This table gives the distance to the site's neighbours, substitution energy and change in volume per atom for 12 point defects in crystals that contain arsenic. The values come from calculations with r2SCAN, done in VASP 6.6.1.

<table>
<tr><th>crystal</th><th>crystal structure</th><th>defect</th><th>mean distance to neighbours (Å)</th><th>substitution energy (eV)</th><th>change in volume (%)</th></tr>
<tr><td>Al2BAs3</td><td>P3m1</td><td>Si-doped, cell of 36 atoms</td><td>2.530</td><td>-0.72</td><td>2.29</td></tr>
<tr><td>PdAs2</td><td>Pa-3</td><td>Se-doped, cell of 24 atoms</td><td>2.530</td><td>-0.07</td><td>0.60</td></tr>
<tr><td>K4CdAs2</td><td>R-3m</td><td>Ca-doped, cell of 28 atoms</td><td>3.647</td><td>-0.04</td><td>-2.77</td></tr>
<tr><td>Ag3AsSe4</td><td>I-42m</td><td>Hg-doped, cell of 32 atoms</td><td>2.686</td><td>0.21</td><td>1.06</td></tr>
<tr><td>AlIn2Sb2As</td><td>P3m1</td><td>Cd-doped, cell of 24 atoms</td><td>2.754</td><td>0.24</td><td>0.71</td></tr>
<tr><td>ZnSiAs2</td><td>I-42d</td><td>Cd-doped, cell of 32 atoms</td><td>2.584</td><td>0.49</td><td>1.47</td></tr>
<tr><td>Ti4As3</td><td>I-43d</td><td>Si-doped, cell of 28 atoms</td><td>2.623</td><td>0.61</td><td>-0.37</td></tr>
<tr><td>Ga2SbAs</td><td>R3m</td><td>Hg-doped, cell of 28 atoms</td><td>2.682</td><td>1.03</td><td>0.85</td></tr>
<tr><td>Al4GaSb2As3</td><td>R3m</td><td>Sn-doped, cell of 30 atoms</td><td>2.608</td><td>1.31</td><td>-0.07</td></tr>
<tr><td>AlGaSbAs</td><td>Pmm2</td><td>Pb-doped, cell of 32 atoms</td><td>2.844</td><td>1.38</td><td>2.52</td></tr>
<tr><td>TaNb3As2P2</td><td>Cm</td><td>W-doped, cell of 24 atoms</td><td>2.544</td><td>1.50</td><td>-0.96</td></tr>
<tr><td>GaB2As3</td><td>P3m1</td><td>C-doped, cell of 24 atoms</td><td>2.149</td><td>2.97</td><td>-0.17</td></tr>
</table>

The substitution energy does not follow the change in volume per atom in any clear way in this table. The mean substitution energy is 1.67 eV for the 4 crystals that contain gallium. It is 0.28 eV for the remaining crystals. The substitution energy ranges from -0.72 eV for Si-doped Al2BAs3 to 2.97 eV for C-doped GaB2As3.